Table of density of states near the Fermi level and net spin moment per atom for films with (001) faces

Calculations with LDA in GPAW 26.7.0 gave the density of states near the Fermi level and net spin moment per atom shown here for 9 films with (001) faces.

| crystal | crystal structure | film | DOS within 0.2 eV of the Fermi level (states/eV per atom) | net moment per atom (μB) |
|---|---|---|---|---|
| Ti4CuSi3(001) | – | 10 Å, Cu at the surface | 0.96 | 0.040 |
| Ti4AlSi3(001) | – | 10 Å, Al at the surface | 0.89 | 0.096 |
| Ni2CuAg(001) | – | 8 Å, Ag at the surface | 1.05 | 0.147 |
| CoNi2CuPt2(001) | – | 12 Å, Co at the surface | 1.35 | 0.531 |
| MnSi(001) | P2_13 | 8.9 Å | 0.74 | 0.691 |
| Co3Cu2(001) | Immm | 18.2 Å | 1.18 | 0.926 |
| FeNi4(001) | Immm | 6.1 Å | 1.76 | 1.007 |
| Co4Cu(001) | Immm | 6.1 Å | 1.01 | 1.324 |
| MnSe(001) | rock salt | 10.2 Å | 0.83 | 1.947 |

The largest net spin moment per atom in the table belongs to MnSe(001) (1.947 μB), the smallest net spin moment per atom to Ti4CuSi3(001) (0.040 μB). No clear relation between net spin moment per atom and density of states near the Fermi level is seen in this table. Averaged over the 3 crystals that contain silicon, the net spin moment per atom is 0.276 μB. Over the others it is 0.980 μB.